Mean nearest-neighbour distance and density in crystals that contain nickel

Here we compare 9 crystals that contain nickel. We calculate their mean nearest-neighbour distance and density with PBEsol, using the unnamed plane-wave code. The mean atomic mass does not come from the calculations. It follows from the formula.

| crystal | mean atomic mass (u) | mean nearest-neighbour distance (Å) | density (g/cm³) |
|---|---|---|---|
| NiCu2 (fluorite) | 61.93 | 2.333 | 7.9 |
| HfNi2Si2 (I4/mmm) | 70.41 | 2.365 | 8.8 |
| Fe2Ni3Pt3 (Pmmm) | 109.13 | 2.558 | 14.4 |
| ZrAlInNi2 (Cmmm) | 70.08 | 2.574 | 7.4 |
| NiW (Pmma) | 121.27 | 2.585 | 15.6 |
| Zr3Ni3Sb4 (I-43d) | 93.68 | 2.590 | 8.5 |
| MnNi2PtMo4 (P4/mmm) | 93.90 | 2.602 | 11.7 |
| In3Ni5AgAu7 (Amm2) | 132.79 | 2.639 | 14.1 |
| Al7Ni (Fmmm) | 30.95 | 2.698 | 3.4 |

Crystals with a higher density mostly have a higher mean atomic mass as well. The tendency fails for NiCu2 against ZrAlInNi2: the density of NiCu2 is higher (7.9 g/cm³ versus 7.4 g/cm³), and still its mean atomic mass is lower (61.93 u versus 70.08 u).

ZrAlInNi2 has heavier atoms, yet it is the less dense of the two. The reason is that its atoms take up more room, 15.7 Å³ against 13.0 Å³ for NiCu2. Density is the mean atomic mass divided by the volume per atom, so the extra volume outweighs the extra mass. Of all entries, NiW shows the highest density (15.6 g/cm³), while Al7Ni shows the lowest density (3.4 g/cm³).

Such calculations say nothing about whether each crystal can be made. Some of the crystals listed exist only on paper.